## Summary of work function, density of states near the Fermi level and net spin moment per atom across films that contain iridium

The table below gives the work function, density of states near the Fermi level and net spin moment per atom of 13 films that contain iridium, all calculated with PBEsol in VASP.

| crystal | crystal structure | film | work function (eV) | DOS within 0.2 eV of the Fermi level (states/eV per atom) | net moment per atom (μB) |
|---|---|---|---|---|---|
| Co5Ir(010) | Cmmm | 10.5 Å | 4.72 | 1.496 | 1.4 |
| CdCoIrSi(110) | P4mm | 4.0 Å | 4.71 | 1.166 | 0.4 |
| TiAlCuIr(110) | – | 8 Å, Ti at the surface | 4.25 | 0.619 | 0.0 |
| Co6Ir(10-11) | R-3 | 12.5 Å | 4.47 | 1.401 | 1.5 |
| Al13Co6Ni3Pt2Ir6(110) | – | 8 Å, Pt at the surface | 4.86 | 0.658 | 0.1 |
| V2RhIr(110) | – | 8 Å, Rh at the surface | 4.69 | 1.237 | 0.0 |
| NbMnIr2(101) | – | 9 Å, Mn at the surface | 4.64 | 0.899 | 0.8 |
| Ti3Al3Cu3Ir(11-20) | – | 8 Å, Ti at the surface | 3.97 | 0.888 | 0.0 |
| Co4Pd2Ir(100) | – | 10 Å, Ir at the surface | 5.26 | 1.122 | 1.2 |
| CoAgIr(100) | Imm2 | 5.4 Å | 4.46 | 1.200 | 1.0 |
| Cs2IrCl6(111) | Fm-3m | 17.5 Å | 5.60 | 0.760 | 0.1 |
| Al2FeIr(110) | Heusler | 6.2 Å | 4.85 | 1.115 | 0.5 |
| Co3Ni2Ir(10-10) | P-3m1 | 4.4 Å | 4.90 | 1.514 | 1.2 |

The density of states near the Fermi level is highest for Co3Ni2Ir(10-10), at 1.514 states/eV per atom, and lowest for TiAlCuIr(110), at 0.619 states/eV per atom. The table suggests that the net spin moment per atom tends to be larger in crystals whose density of states near the Fermi level is higher, at least as a rule.

V2RhIr(110) goes against this: its density of states near the Fermi level is higher than that of NbMnIr2(101) (1.237 states/eV per atom against 0.899 states/eV per atom), yet its net spin moment per atom is smaller (0.0 μB against 0.8 μB). The 4 crystals that contain aluminium have a mean density of states near the Fermi level of 0.820 states/eV per atom, compared with 1.199 states/eV per atom for the rest.